We collect here the gap between filled and empty levels and maximum atomic spin moment of 8 point defects in crystals that contain nitrogen. r2SCAN0 calculations in VASP 6.6.1 provide every value. We take the geometries from an earlier relaxation with r2SCAN.

| crystal | crystal structure | defect | gap between filled and empty levels (eV) | max. spin moment of an atom (μB) |
|---|---|---|---|---|
| Zn4Si3GeN8 | P1 | Zn vacancy (site 1 of 4), cell of 31 atoms | 1.93 | 0.584 |
| ScAl2InN4 | P3m1 | Sc vacancy, cell of 31 atoms | 2.19 | 0.597 |
| BN | zinc blende | Hg-doped, cell of 54 atoms | 0.00 | 0.149 |
| SiGe2Sn3N8 | Pm | 16.7% V | 3.08 | 0.993 |
| Si3Ge2SnN8 | C2 | Ge vacancy, cell of 27 atoms | 2.81 | 0.600 |
| Sc3Al4GaN8 | Cm | Al vacancy (site 1 of 4), cell of 31 atoms | 2.69 | 0.328 |
| Mg2SiGeN4 | Pc | 12.5% S | 1.30 | 0.136 |
| Li14P2N6O3 | P-3 | Li vacancy (9-fold site), cell of 24 atoms | 0.00 | 0.224 |

The 4 crystals that contain germanium have a mean gap between filled and empty levels of 2.28 eV, the others one of 1.22 eV. As a rule, the crystals with the larger gap between filled and empty levels also show the larger maximum atomic spin moment. Compare Mg2SiGeN4 with 12.5% S with the Li vacancy in Li14P2N6O3: the gap between filled and empty levels of Mg2SiGeN4 with 12.5% S, 1.30 eV, exceeds that of the Li vacancy in Li14P2N6O3, 0.00 eV, yet the maximum atomic spin moment of Mg2SiGeN4 with 12.5% S, 0.136 μB, is smaller than the 0.224 μB of the Li vacancy in Li14P2N6O3.